So what's in the table: 8 point defects in crystals that contain antimony, with maximum atomic spin moment and gap between filled and empty levels for each, worked out using PBE in GPAW.

| crystal | crystal structure | defect | max. spin moment of an atom (μB) | gap between filled and empty levels (eV) |
|---|---|---|---|---|
| InNi2SbO6 | R3 | 12.5% Zn | 1.605 | 0.063 |
| K2BiSbO6 | R3 | Ru-doped, cell of 40 atoms | 0.643 | 0.000 |
| VSbC2 | R3m | V-on-Sb antisite, cell of 28 atoms | 0.526 | 0.000 |
| TiPbSb2 | R3m | Ti-on-Pb antisite, cell of 28 atoms | 0.516 | 0.000 |
| BiSbO4 | C2/c | 25% Pb | 0.185 | 0.136 |
| B3SbAs2 | Cm | S-doped, cell of 36 atoms | 0.124 | 0.153 |
| BSb | – | Ge-doped, sheet, cell of 32 atoms | 0.058 | 0.051 |
| GaAlSb2 | R3m | Ga-on-Sb antisite (next to 3 Al and 1 Ga), cell of 28 atoms | 0.003 | 0.000 |

If you try to line up maximum atomic spin moment against gap between filled and empty levels here, no pattern really shows up.